Computed values: formation energy, volume per atom and density of crystals that contain arsenic

SIESTA was used with PBE to calculate the formation energy, volume per atom and density of 17 crystals that contain arsenic. The table gives the results.

| crystal | formation energy (eV/atom) | volume per atom (Å³) | density (g/cm³) |
|---|---|---|---|
| Na4AsF (R-3m) | -1.073 | 21.14 | 2.43 |
| BaInAs (P3m1) | -0.800 | 33.91 | 5.34 |
| BaNi2AsP (Cmmm) | -0.752 | 19.54 | 6.13 |
| Al4Ga3As6P (Cm) | -0.458 | 23.50 | 4.03 |
| Al4SbAs3 (Amm2) | -0.394 | 25.47 | 3.70 |
| AlInAs2 (P-4m2) | -0.370 | 26.59 | 4.55 |
| Al2GaIn3As3P3 (Cm) | -0.359 | 25.28 | 4.30 |
| AlGa4SbAs4 (R3m) | -0.331 | 25.28 | 4.78 |
| AlGaIn2As4 (P3m1) | -0.312 | 27.03 | 4.81 |
| AlIn6As5P2 (Cm) | -0.285 | 28.15 | 4.86 |
| AlGaSbAs (Pm) | -0.278 | 27.09 | 4.50 |
| Rb2Cd8As5P (Pm) | -0.254 | 27.80 | 5.51 |
| Al5In3Sb4As2P2 (Cm) | -0.248 | 28.32 | 4.32 |
| Al4Sb3As (P3m1) | -0.233 | 28.83 | 3.95 |
| In5AsP4 (Imm2) | -0.232 | 27.38 | 4.69 |
| AlSbAs2 (P-4m2) | 0.014 | 28.86 | 4.30 |
| Ag6AsP (P4/mmm) | 0.123 | 17.59 | 8.89 |

The density is highest for Ag6AsP and lowest for Na4AsF. The values are 8.89 g/cm³ and 2.43 g/cm³. The density and the formation energy are not clearly related here.